This entry recorded the lattice parameter a and maximum zone-centre phonon frequency without LO shift of 6 crystals of space group P6/mmm. All values were calculated at the EAM level with LAMMPS 22 Jul 2025.

<table>
<tr><th>crystal</th><th>a (Å)</th><th>max. phonon at Γ, no LO shift (cm⁻¹)</th></tr>
<tr><td>Zr</td><td>5.132</td><td>196</td></tr>
<tr><td>ZrTi2</td><td>4.790</td><td>273</td></tr>
<tr><td>Ta</td><td>4.706</td><td>144</td></tr>
<tr><td>Ag</td><td>4.694</td><td>166</td></tr>
<tr><td>Cu2W</td><td>4.255</td><td>247</td></tr>
<tr><td>TaCu2</td><td>4.252</td><td>247</td></tr>
</table>

The lattice parameter a ranged from 4.252 Å for TaCu2 to 5.132 Å for Zr. The maximum zone-centre phonon frequency without LO shift and the lattice parameter a showed no evident connection among these crystals.